We ran MS2 calculations in VASP on 12 crystals of three elements and collected their formation energy, density of states near the Fermi level and mean nearest-neighbour distance in the table below. Keep in mind that the mean atomic mass is fixed by the formula and is not an output of the calculations.

| crystal | formation energy (eV/atom) | DOS within 0.2 eV of the Fermi level (states/eV per atom) | mean atomic mass (u) | mean nearest-neighbour distance (Å) |
|---|---|---|---|---|
| AlSb2As3 (I-4m2) | 0.10 | 0.287 | 82.54 | 2.5966 |
| InCu6Sn (Fm-3m) | 0.00 | 0.269 | 76.85 | 2.6717 |
| InAg6Sn (Fm-3m) | −0.06 | 0.290 | 110.09 | 2.9402 |
| CdSnSe2 (P4/mmm) | −0.43 | 0.188 | 97.27 | 2.8984 |
| TaMoSi (P-62m) | −0.46 | 0.342 | 101.66 | 2.5502 |
| TaAl3Ni2 (P4/mmm) | −0.52 | 0.380 | 63.21 | 2.5298 |
| PdPtGe (P-62m) | −0.55 | 0.222 | 124.71 | 2.5057 |
| SrGa2Pd2 (I4/mmm) | −0.70 | 0.518 | 87.98 | 2.6741 |
| SrPd2Sb2 (I4/mmm) | −0.80 | 0.362 | 108.80 | 2.8273 |
| ZrMoN2 (P4/mmm) | −0.98 | 0.628 | 53.80 | 2.2193 |
| Hf2SeN (Pmm2) | −1.18 | 0.466 | 112.49 | 2.4234 |
| AlGaO3 (cubic perovskite) | −1.71 | 0.395 | 28.94 | 1.9620 |

Of all the entries, ZrMoN2 has the highest density of states near the Fermi level, at 0.628 states/eV per atom, and CdSnSe2 has the lowest, at 0.188 states/eV per atom. On the whole, the formation energy goes down as the density of states near the Fermi level goes up. Expect some exceptions. An exception to watch for is AlSb2As3. Its density of states near the Fermi level of 0.287 states/eV per atom is above the 0.188 states/eV per atom of CdSnSe2, and still its formation energy (0.10 eV/atom) is higher than that of CdSnSe2 (−0.43 eV/atom).